### Computed band gaps across crystals that contain phosphorus

The table below lists the band gaps of 16 crystals that contain phosphorus, calculated with LAK in VASP 6.6.1. Structures used here had been relaxed beforehand with PBEsol. No calculation is behind the mean atomic mass. It is fixed by the formula.

| crystal | band gap (eV) | mean atomic mass (u) |
|---|---|---|
| Li4PCl (R-3m) | 1.254 | 15.70 |
| LiMnPO4 (P-42c) | 2.827 | 22.41 |
| Mg3P2 (P-3m1) | 1.893 | 26.97 |
| Ca3AsPO8 (R3m) | 5.424 | 27.24 |
| AlGaBP3 (P3m1) | 1.569 | 33.41 |
| Al3Ga3P2N4 (Cm) | 0.278 | 34.01 |
| VP (NiAs type) | 0.000 | 40.96 |
| Ga3AsPN (Cm) | 0.449 | 54.85 |
| InBAsP (Pmm2) | 0.000 | 57.88 |
| Al2InBSb2P2 (Pmm2) | 0.000 | 60.63 |
| NbP (rock salt) | 0.000 | 61.94 |
| GaIn2AsP2 (I-4m2) | 1.398 | 72.71 |
| CdSnP2 (R3m) | 0.000 | 73.27 |
| Ga5InSb5P (Pmm2) | 0.477 | 91.93 |
| ZrZn4Bi2P2 (P4/mmm) | 0.000 | 92.52 |
| YInPt2P (P4/nmm) | 0.000 | 124.97 |

Crystals with a higher mean atomic mass mostly have a smaller band gap, though not in every case. Compare Ga5InSb5P with VP. The mean atomic mass of Ga5InSb5P is higher (91.93 u against 40.96 u), yet its band gap (0.477 eV) is larger than that of VP (0.000 eV).

GaIn2AsP2 and Al3Ga3P2N4 form a further exception. GaIn2AsP2 has the higher mean atomic mass (72.71 u against 34.01 u), yet its band gap (1.398 eV) is larger than that of Al3Ga3P2N4 (0.278 eV). With a mean atomic mass of 26.97 u for Mg3P2 and 27.24 u for Ca3AsPO8, the two are close in mean atomic mass. Their band gaps, 1.893 eV and 5.424 eV, are not.